### Results for crystals that contain sulfur: minimum direct gaps

For 14 crystals that contain sulfur, we calculated the minimum direct gaps with PBE0, using PySCF. The results are collected in the table. Note the two steps: the structures were relaxed with r2SCAN, and the properties were calculated afterwards with a different method. The mean atomic mass in the table is not a result of the calculations. It follows directly from the chemical formula.

```
crystal,structure,minimum direct gap (eV),mean atomic mass (u)
BaCu2S2,I4/mmm,1.6,66
BaS,rock salt,4.1,85
SnPb3S4,Cmmm,1.1,109
HgS,zinc blende,0.6,116
CsAu3S2,P-3m1,3.5,131
VCu3SeS3,R3m,3.2,52
Ge3SnS4,C2/m,0.2,58
CdS,zinc blende,2.6,72
LiScS2,P3m1,4.5,29
KNbS3,R3m,2.8,46
RbAuH2S2,Pm,3.1,58
SnSeS,Cc,3.2,77
ScCuS2,P3m1,3.2,43
KTaS3,R3m,3.2,63
```

If you sort the crystals by mean atomic mass, the minimum direct gap column shows no clear pattern. On average, the minimum direct gap is 1.5 eV for the 3 crystals that contain tin. For the remaining crystals it is 2.9 eV. The largest minimum direct gap in the table belongs to LiScS2 and the smallest minimum direct gap to Ge3SnS4.